The following table gives calculated values for 6 antimony-doped crystals that contain sulfur: the substitution energy and change in volume per atom, obtained with MACE-MPA-0+D3(BJ) in MACE 0.3.16.

| crystal | crystal structure | defect | substitution energy (eV) | change in volume (%) |
|---|---|---|---|---|
| ZnS | R3m | Sb-doped, cell of 24 atoms | 3.170 | 2.73 |
| MgZnSeS | P3m1 | Sb-doped, cell of 36 atoms | 2.618 | 1.08 |
| WMo3Se2S6 | P3m1 | Sb-doped, cell of 36 atoms | 1.544 | 0.40 |
| HfSn3S8 | Cm | Sb-doped, cell of 24 atoms | 0.932 | 0.23 |
| ZrSnSe2S2 | P3m1 | Sb-doped, cell of 24 atoms | 0.839 | 0.17 |
| ZrHfSeS3 | P3m1 | Sb-doped, cell of 36 atoms | 2.302 | 0.12 |

The highest substitution energy belongs to Sb-doped ZnS, at 3.170 eV. The lowest substitution energy belongs to Sb-doped ZrSnSe2S2, at 0.839 eV. Crystals with a higher substitution energy tend to have a larger change in volume per atom as well, though not without exception. An exception can be seen in Sb-doped ZrHfSeS3 and Sb-doped HfSn3S8. With a substitution energy of 2.302 eV against 0.932 eV, Sb-doped ZrHfSeS3 has the higher substitution energy, and still its change in volume per atom is smaller: 0.12 % against 0.23 % for Sb-doped HfSn3S8. Each defect is neutral, and its energy is counted for atoms exchanged with the pure elements.